The following table holds calculated distance to the site's neighbours and maximum gap near the Fermi level for 10 point defects in crystals that contain silicon. We run all calculations with r2SCAN in VASP.

```
crystal   crystal structure                      defect  mean distance to neighbours (Å)  max. gap near the Fermi level (eV)
SiO2               P4_2/mnm  Ge-doped, cell of 24 atoms                            1.856                                5.43
Si3N4                 I-43d  Ge-doped, cell of 28 atoms                            1.841                                4.40
TiSiN2O                P2_1                    16.7% Sc                            2.051                                2.83
SiC                wurtzite  Sn-doped, cell of 48 atoms                            2.097                                2.67
AlAgSiO4                I-4  Ge-doped, cell of 35 atoms                            1.765                                2.46
Ge2SiN4              P2_1/m                     12.5% O                            1.907                                1.81
Si4GeC5                Imm2                       25% B                            1.737                                1.31
CdSiP2                I-42d  Sb-doped, cell of 32 atoms                            2.574                                1.24
ZnSiO3                  R3m                     8.33% N                            1.811                                1.20
SiGe3                   R3m   P-doped, cell of 28 atoms                            2.377                                0.55
```

The table places Ge-doped SiO2 at one end of the maximum gap near the Fermi level range, with 5.43 eV, and P-doped SiGe3 at the other, with 0.55 eV. The maximum gap near the Fermi level does not follow the distance to the site's neighbours in any clear way here. For the 3 crystals that contain germanium, the mean maximum gap near the Fermi level is 1.22 eV. For all others it is 2.89 eV.